Table of net spin moment per atom and formation energy: crystals that contain tin

Listed below are 8 crystals that contain tin together with their net spin moment per atom and formation energy. The values come from PBE+U calculations performed in VASP.

| crystal | structure | net moment per atom (μB) | formation energy (eV/atom) |
|---|---|---|---|
| GdMn4Fe2Sn6 | Cmm2 | 0.507 | −0.114 |
| GdPdSn | Pnma | 0.000 | −0.887 |
| ZrCr4Sn5O15 | Cmm2 | 0.324 | −1.983 |
| KFeSn3O8 | Cm | 0.000 | −2.024 |
| CaMn2SnO6 | Amm2 | 0.723 | −2.096 |
| LiMnSnO4 | Imma | 0.000 | −2.139 |
| La3V5SnO14 | C2 | 0.087 | −2.867 |
| La3FeSnO8 | Cmcm | 0.385 | −3.007 |

The net spin moments per atom and formation energies listed here do not follow each other in any evident way.